The table lists 6 crystals of space group C2/m that contain selenium with their Young's modulus and volume per atom. All values were calculated with rev-vdW-DF2 in CP2K 2026.2.

| crystal | Young's modulus (GPa) | volume per atom (Å³) |
|---|---|---|
| PtMoSe4 | 66.45 | 21.6 |
| GeSeS | 50.49 | 21.9 |
| PtSnSe3S | 59.66 | 23.2 |
| TiSnSe4 | 41.52 | 24.7 |
| InSe | 36.47 | 27.3 |
| PbSe | 31.95 | 33.1 |

Of all crystals here, PtMoSe4 has the highest Young's modulus. Its value is 66.45 GPa. The lowest Young's modulus belongs to PbSe, with 31.95 GPa. Crystals with a larger volume per atom mostly have a lower Young's modulus. There are exceptions. GeSeS and PtSnSe3S are a counterexample. With 23.2 Å³ against 21.9 Å³, PtSnSe3S has the larger volume per atom. But its Young's modulus is higher: 59.66 GPa, against 50.49 GPa for GeSeS. The volume per atom is almost equal for PtMoSe4 (21.6 Å³) and GeSeS (21.9 Å³). The Young's modulus is not: 66.45 GPa for PtMoSe4, 50.49 GPa for GeSeS.